Debye temperature and maximum zone-centre phonon frequency without LO shift in crystals of space group Pnma

For 10 crystals of space group Pnma, Debye temperature and maximum zone-centre phonon frequency without LO shift were calculated with MACE-MPA-0, using MACE. The results are collected below.

```
crystal  elastic Debye temperature (K)  max. phonon at Γ, no LO shift (cm⁻¹)
SrCaO2                          411.68                                   540
Co2NiB                          529.79                                   621
TiTaSi                          430.77                                   401
Y2ZrO5                          451.03                                   742
HfNbSi                          398.85                                   357
ZrTaSi                          412.44                                   356
HfTaSi                          365.55                                   366
CdAl2O4                         494.83                                   811
Nb3C2                           490.84                                   518
CuPSe                           238.72                                   373
```

CdAl2O4 has the highest maximum zone-centre phonon frequency without LO shift in the table (811 cm⁻¹), and ZrTaSi has the lowest maximum zone-centre phonon frequency without LO shift (356 cm⁻¹). Most crystals with a higher maximum zone-centre phonon frequency without LO shift also have a higher Debye temperature, with some exceptions. The trend does not always hold. CuPSe has a higher maximum zone-centre phonon frequency without LO shift than ZrTaSi (373 cm⁻¹ against 356 cm⁻¹), yet its Debye temperature is lower: 238.72 K compared with 412.44 K. Similar maximum zone-centre phonon frequency without LO shift does not mean similar Debye temperature: HfTaSi and CuPSe have maximum zone-centre phonon frequencies without LO shift of 366 cm⁻¹ and 373 cm⁻¹, yet Debye temperatures of 365.55 K and 238.72 K. The mean maximum zone-centre phonon frequency without LO shift is 698 cm⁻¹ among the 3 crystals that contain oxygen and 427 cm⁻¹ among the others. In TiTaSi 401 cm⁻¹, ZrTaSi 356 cm⁻¹, HfTaSi 366 cm⁻¹, the maximum zone-centre phonon frequency without LO shift does not follow a single direction along the group.